Calculations with TPSS in VASP provide the band gap, ionisation energy and electron affinity of 6 films with (010) faces, which are set out in the table below. The geometries were not relaxed anew here, but taken from an earlier relaxation with PBE.

```
crystal	crystal structure	film	band gap (eV)	ionisation energy (eV)	electron affinity (eV)
MgTi2O5(010)	Cmcm	9.8 Å	2.561	7.63	5.07
Si3Ge(010)	P2_1/m	7.8 Å, H-capped	1.765	4.92	3.15
Ge2SnTe3(010)	Cm	8.6 Å	0.717	4.73	4.02
Ge2BiSbTe5(010)	Cm	12.3 Å	0.749	4.71	3.96
SnPb2S3(010)	P2_1/m	8.4 Å	1.465	4.62	3.15
HfGeN2O(010)	Cc	12.5 Å	1.970	4.52	2.55
```

On the whole, crystals with a larger electron affinity also tend to have a higher ionisation energy, although the tendency is not without exceptions. Ge2BiSbTe5(010) runs against this tendency: its electron affinity of 3.96 eV is larger than that of Si3Ge(010) (3.15 eV), yet its ionisation energy, 4.71 eV, is lower than the 4.92 eV found for Si3Ge(010). Of all the crystals listed, MgTi2O5(010) shows the highest ionisation energy (7.63 eV), while the lowest ionisation energy belongs to HfGeN2O(010) (4.52 eV).